## Computed outward shift of the neighbours and defect formation energy in nitrogen vacancies in crystals that contain nitrogen

This table gives calculated values of the outward shift of the neighbours and defect formation energy for 7 nitrogen vacancies in crystals that contain nitrogen. The calculations used SevenNet-0 as implemented in SevenNet.

```
crystal    crystal structure                                     defect  mean outward shift of neighbours (Å)  defect formation energy (eV)
Ti4C3N                 Pm-3m                N vacancy, cell of 31 atoms                                 0.157                          2.54
ZrN                rock salt                N vacancy, cell of 31 atoms                                -0.014                          3.00
Sn3N4                  Fd-3m                N vacancy, cell of 27 atoms                                -0.026                          1.29
ZnIn6GeN8               P3m1  N vacancy (site 3 of 4), cell of 31 atoms                                -0.031                          0.95
Fe3N                  P6_322                N vacancy, cell of 23 atoms                                -0.069                          1.02
NbN                NiAs type                N vacancy, cell of 35 atoms                                -0.083                         -0.49
AlIn5N6                   R3  N vacancy (site 4 of 4), cell of 23 atoms                                -0.143                          1.12
```

There is a tendency for a higher defect formation energy to go with a larger outward shift of the neighbours. The N vacancy in AlIn5N6 and the N vacancy in ZnIn6GeN8 go against this tendency. The defect formation energy of the N vacancy in AlIn5N6 is higher (1.12 eV against 0.95 eV), while its outward shift of the neighbours is smaller: -0.143 Å against -0.031 Å. The outward shift of the neighbours ranges from -0.143 Å for the N vacancy in AlIn5N6 to 0.157 Å for the N vacancy in Ti4C3N. The energies assume neutral defects and take the pure elements as the source and sink of the exchanged atoms.